This table collects the calculated volume per atom and density of 9 crystals of space group Pmm2. GPAW 26.7.0 serves for all calculations, which use PBEsol.

```
crystal        volume per atom (Å³)  density (g/cm³)
ScInTe2H2                     18.70              6.2
Nb3Al2W3                      16.00             11.5
MgSnP2C2                      18.78              3.4
GaCuTeS                       22.46              5.4
Ba2LaTlCu2O7                  14.73              7.4
ZrHf3Si4                      17.18              8.9
Si11Ge                        20.34              2.6
Al2In2BiSbAs2                 29.02              5.5
Ba2LaInCu2O7                  14.64              6.7
```

Of all entries, Nb3Al2W3 shows the highest density, at 11.5 g/cm³, while Si11Ge shows the lowest density, at 2.6 g/cm³. The density and the volume per atom run in opposite directions: where the density is higher, the volume per atom is usually smaller. Compared with Ba2LaInCu2O7, Nb3Al2W3 has a higher density (11.5 g/cm³ against 6.7 g/cm³), yet a larger volume per atom (16.00 Å³ against 14.64 Å³), contrary to the trend. Nb3Al2W3 takes up more volume per atom than Ba2LaInCu2O7 yet has the higher density. The reason is the mean atomic mass, 110.53 u for Nb3Al2W3 against 59.04 u for Ba2LaInCu2O7, because density is this mass divided by the volume per atom. Although the density of GaCuTeS (5.4 g/cm³) is close to that of Al2In2BiSbAs2 (5.5 g/cm³), their volume per atom differs clearly, at 22.46 Å³ and 29.02 Å³.